Crystals with the antifluorite structure compared by Fermi velocity, density of states near the Fermi level and formation energy

Below are 10 crystals with the antifluorite structure. The Fermi velocity, density of states near the Fermi level and formation energy shown for them are rSCAN results from GPAW 26.7.0. The mean atomic mass is given by the composition. The calculations do not produce it.

| crystal | mean Fermi velocity (×10⁵ m/s) | DOS within 0.2 eV of the Fermi level (states/eV per atom) | mean atomic mass (u) | formation energy (eV/atom) |
|---|---|---|---|---|
| In2Rh | 8.90 | 0.49 | 111 | −0.402 |
| Rh2Bi | 6.27 | 0.48 | 138 | 0.076 |
| In2Pd | 12.25 | 0.36 | 112 | −0.477 |
| Ga2Pt | 11.39 | 0.35 | 112 | −0.642 |
| In2Ag | 13.04 | 0.35 | 113 | −0.060 |
| In2Au | 11.96 | 0.34 | 142 | −0.303 |
| Rh2P | 8.73 | 0.31 | 79 | −0.790 |
| Cd2Pt | 11.24 | 0.29 | 140 | −0.284 |
| Mg2Pt | 10.22 | 0.28 | 81 | −0.652 |
| Zn2Pt | 11.03 | 0.27 | 109 | −0.384 |

Rh2Bi has the highest formation energy here, 0.076 eV/atom. Rh2P has the lowest, −0.790 eV/atom. Now compare the formation energy with the mean atomic mass. Crystals whose formation energy is higher mostly have a higher mean atomic mass too. This is a tendency, not a strict rule. Not every pair follows this. For Zn2Pt, the formation energy is −0.384 eV/atom, above the −0.642 eV/atom of Ga2Pt. But the mean atomic mass of Zn2Pt is 109 u, which is lower than the 112 u of Ga2Pt. Take Ga2Pt and Mg2Pt. The formation energy barely differs, −0.642 eV/atom versus −0.652 eV/atom. The mean atomic mass does differ, 112 u versus 81 u.